**Computed density and minimum direct gap of selected crystals that contain iodine**

Listed here are the density and minimum direct gap of 7 crystals that contain iodine, as obtained from rev-vdW-DF2 calculations run in Quantum ESPRESSO 7.5.

```
crystal	density (g/cm³)	minimum direct gap (eV)
ZrI4 (P-43m)	4.35	2.58
TlI (zinc blende)	4.61	2.58
SnPbI2Br2 (Pm)	5.35	1.74
AuI (P4_2/ncm)	8.32	1.56
InI (Cmcm)	5.41	1.27
PbIBr (R3m)	5.86	2.32
Ag2PbBiI (P3m1)	8.08	0.38
```

As a rule, the minimum direct gap is smaller where the density is higher, though the rule is not strict. Compare AuI with InI. The density of AuI is higher (8.32 g/cm³ against 5.41 g/cm³), while its minimum direct gap is larger (1.56 eV against 1.27 eV), contrary to the tendency.